Each row gives one of 12 films with (100) faces, with the surface energy, mean nearest-neighbour distance and work function calculated with PBEsol in Quantum ESPRESSO.

\begin{tabular}{lrrrrr}
\hline
crystal & crystal structure & film & surface energy (J/m²) & mean nearest-neighbour distance (Å) & work function (eV) \\
\hline
TaWMo(100) & Fmm2 & 4.8 Å & 3.772 & 2.528 & 4.09 \\
Co6Pd(100) & C2/m & 7.8 Å & 2.967 & 2.355 & 4.51 \\
NiRuSi2(100) & P2\_1 & 9.1 Å & 2.810 & 2.333 & 4.56 \\
Zr2Ti2NbN5(100) & C2/m & 8.9 Å & 2.806 & 2.046 & 3.69 \\
NbPd3(100) & I4/mmm & 5.8 Å & 2.466 & 2.682 & 4.67 \\
NiCu2(100) & Immm & 3.7 Å & 2.231 & 2.388 & 4.60 \\
TiAl3(100) & I4/mmm & 5.7 Å & 1.999 & 2.698 & 4.43 \\
WP2(100) & C2/m & 14.8 Å & 1.802 & 2.396 & 4.70 \\
ZrHf5N6(100) & C2/m & 13.5 Å & 1.672 & 2.199 & 2.41 \\
LaPd2Ge2(100) & I4/mmm & 8.7 Å & 1.321 & 2.599 & 4.02 \\
Pd4S(100) & P-42\_1c & 5.1 Å & 1.229 & 2.272 & 5.14 \\
AuRhPb4(100) & I422 & 13.9 Å & 0.534 & 2.838 & 3.80 \\
\hline
\end{tabular}

The mean nearest-neighbour distance ranges from 2.046 Å for Zr2Ti2NbN5(100) to 2.838 Å for AuRhPb4(100). The mean nearest-neighbour distance does not follow the surface energy in any clear way here.